### Computed estimated Vickers hardness, density and Poisson's ratio of crystals of four elements

Calculations with r2SCAN+D3(BJ)-ATM in the unnamed plane-wave code gave the estimated Vickers hardness, density and Poisson's ratio for 7 crystals of four elements, which are tabulated below.

```
crystal      structure  estimated Vickers hardness (GPa)  density (g/cm³)  Poisson's ratio
AlGaIn4N6           Cm                              10.8            6.430            0.305
GaIn3SbAs3        Amm2                               4.3            5.569            0.284
GaIn3As3P         Amm2                               5.1            5.344            0.280
In4SbAsP2         Pmm2                               4.4            5.271            0.290
GaBPN             P3m1                              19.5            4.454            0.203
Al2InSbP2         P3m1                               5.7            3.943            0.275
AlGaAsP     I2_12_12_1                               7.6            3.940            0.249
```

The calculations placed AlGaIn4N6 at the top of the range in Poisson's ratio, with 0.305, and GaBPN at the bottom, with 0.203. Crystals with a higher density mostly showed a higher Poisson's ratio as well. Against this tendency, the density of GaIn3SbAs3 (5.569 g/cm³) exceeded that of In4SbAsP2 (5.271 g/cm³), while the Poisson's ratio of GaIn3SbAs3, at 0.284, was lower than that of In4SbAsP2, at 0.290.